Table of band gaps: crystals that contain oxygen

Using VASP and PBE+D3(BJ), the band gaps were calculated for 18 crystals that contain oxygen. The results are tabulated below. The mean atomic mass column follows from the formula of each crystal and is included for reference.

```
crystal                    mean atomic mass (u)  band gap (eV)
H22CO11 (P1)                               6.18            2.8
H21ClO10 (P1)                              6.77            4.5
H2C2O (P2_1)                               8.41            3.5
SiO2 (Ibam)                               20.03            4.8
SiO2 (P3_221)                             20.03            5.8
SiO2 (Fddd)                               20.03            5.7
Al2O3 (R-3c)                              20.39            6.1
P2C2O (I4/mmm)                            20.39            0.0
P2C2O (P-3m1)                             20.39            0.0
CoO (R3m)                                 37.47            0.1
CoO (wurtzite)                            37.47            0.1
ZrO2 (fluorite)                           41.07            3.4
BaZrO3 (cubic perovskite)                 55.31            3.2
Sn3O4 (Pmmm)                              60.02            0.0
Ta3Au2AsO13 (Cm)                          64.19            0.0
SnO (C2)                                  67.35            0.0
AlTlTeO2 (R3m)                            78.19            0.0
Tl2Te2O (P-3m1)                          135.99            0.0
```

SiO2 (Fddd) and P2C2O (P-3m1) have nearly the same mean atomic mass (20.03 u and 20.39 u) but clearly different band gaps (5.7 eV and 0.0 eV). A higher mean atomic mass usually goes with a smaller band gap in this table. A case that does not fit is the comparison of Al2O3 (mean atomic mass 20.39 u, band gap 6.1 eV) with H22CO11 (mean atomic mass 6.18 u, band gap 2.8 eV), where the higher mean atomic mass is accompanied by a larger band gap. The 3 crystals that contain silicon have a mean band gap of 5.4 eV, compared with 1.6 eV for the others.

With PBE+D3(BJ), calculated band gaps usually fall below the measured values.